This entry covers 11 crystals that contain nitrogen. Their net spin moment per atom, degree of spin polarisation near the Fermi level and formation energy come from PBEsol calculations run in VASP 6.6.1. Keep in mind that the mean atomic mass comes straight from the formula, not from the calculations.

```
crystal	structure	net moment per atom (μB)	degree of spin polarisation (%)	formation energy (eV/atom)	mean atomic mass (u)
Ti4Cr2CN	P-3m1	0.5	8	-0.543	40.2
CrMoN2	P-6m2	0.3	38	-0.452	44.0
TiCr3N4	Pm-3m	0.9	51	-0.884	32.5
Nd3InN	Pm-3m	2.1	88	-0.890	112.3
TaVN2	P4/mmm	0.2	22	-1.142	65.0
Gd2TiN3	Immm	2.3	29	-1.675	67.4
DyYN2	P4/mmm	1.3	97	-1.823	69.9
VN	zinc blende	0.1	14	-0.994	32.5
Cd2Co3Ni3N2	P4mm	0.3	27	-0.119	60.6
Co4N	Pm-3m	1.2	79	0.009	49.9
Ti4Fe2CN	P-3m1	0.2	8	-0.712	41.1
```

Crystals with a higher degree of spin polarisation near the Fermi level mostly have a larger net spin moment per atom as well. Co4N and Gd2TiN3 go against this: Co4N has a degree of spin polarisation near the Fermi level of 79 % and Gd2TiN3 one of 29 %, but the net spin moment per atom is 1.2 μB for Co4N and 2.3 μB for Gd2TiN3, so that of Co4N is smaller. The net spin moment per atom ranges from 0.1 μB for VN up to 2.3 μB for Gd2TiN3.